**Table of density of states near the Fermi level and substitution energy: point defects in crystals that contain tin**

The table below lists the density of states near the Fermi level and substitution energy of 12 point defects in crystals that contain tin, all calculated with PBE in GPAW 26.7.0.

| crystal | crystal structure | defect | DOS within 0.4 eV of the Fermi level (states/eV per atom) | substitution energy (eV) |
|---|---|---|---|---|
| Ge15Sn | Cm | B-doped, cell of 32 atoms | 0.1 | 1.0 |
| LiAg2Sn | Heusler | Rh-doped, cell of 32 atoms | 0.3 | -0.3 |
| Ti2SnC | P6_3/mmc | Sb-doped, cell of 32 atoms | 0.5 | 0.2 |
| Si5GeSnC5 | P3m1 | Ga-doped, cell of 48 atoms | 0.1 | 0.5 |
| LiScSn | half-Heusler | Pb-doped, cell of 24 atoms | 0.4 | 1.2 |
| Ti6Sn2B | P-62m | Sb-doped, cell of 27 atoms | 0.8 | -0.6 |
| LiPd2Sn | Heusler | Au-doped, cell of 32 atoms | 0.4 | 0.6 |
| Si2GeSn | P3m1 | Bi-doped, cell of 32 atoms | 0.1 | 0.9 |
| GeSn2C | P3m1 | Sb-doped, cell of 36 atoms | 0.3 | 0.6 |
| ZnPt6Sn | P4/mmm | Ga-doped, cell of 32 atoms | 0.6 | -0.5 |
| Cu2SnBi | P-6m2 | As-doped, cell of 32 atoms | 0.4 | 0.2 |
| FeSn | P6/mmm | Al-doped, cell of 36 atoms | 0.7 | -0.4 |

For substitution energy, the extremes are Pb-doped LiScSn at 1.2 eV and Sb-doped Ti6Sn2B at -0.6 eV, the former being the highest and the latter the lowest in the set. There is a general tendency in the table for a higher density of states near the Fermi level to go with a lower substitution energy, although it does not hold for every pair.

It does not hold for Pb-doped LiScSn against Ga-doped Si5GeSnC5: density of states near the Fermi level 0.4 states/eV per atom against 0.1 states/eV per atom, but substitution energy 1.2 eV against 0.5 eV, so the substitution energy of Pb-doped LiScSn is higher. The 4 crystals that contain germanium have a mean substitution energy of 0.8 eV, against 0.0 eV for the others. Neutral defects throughout. The energies assume atoms are exchanged with the pure elements.